## Comparing mean nearest-neighbour distance, shear modulus and minimum optical phonon frequency among crystals of space group C2/m

Using UPET with PET-OMat-S, the mean nearest-neighbour distance, shear modulus and minimum optical phonon frequency were calculated for 8 crystals of space group C2/m, and the results are gathered in the table.

| crystal | mean nearest-neighbour distance (Å) | shear modulus (GPa) | min. optical phonon at Γ (cm⁻¹) |
|---|---|---|---|
| Ti7C2N5 | 2.1179 | 177.3 | 180.15 |
| Zr2HfCrN4 | 2.1923 | 119.4 | 86.16 |
| Ta3Te4 | 2.7928 | 44.5 | 63.60 |
| TaCu5 | 2.5463 | 43.1 | 70.79 |
| Ni5Se8 | 2.4061 | 32.7 | 84.90 |
| Pb5SeS4 | 3.0041 | 25.5 | 29.38 |
| Sn6Se5S | 2.9777 | 22.4 | -49.39 |
| Ti2SiTe6 | 2.7538 | 11.4 | 50.50 |

In this set the minimum optical phonon frequency and the mean nearest-neighbour distance pull in opposite directions: where the minimum optical phonon frequency is higher, the mean nearest-neighbour distance is mostly smaller. Ta3Te4 does not fit this tendency: its minimum optical phonon frequency is higher than that of Ti2SiTe6 (63.60 cm⁻¹ against 50.50 cm⁻¹), yet its mean nearest-neighbour distance is larger (2.7928 Å against 2.7538 Å). The mean nearest-neighbour distance spans from 2.1179 Å for Ti7C2N5 up to 3.0041 Å for Pb5SeS4. A word on reading the phonon table: a negative entry is how an imaginary frequency is reported, and it tells us the structure is not stable as given.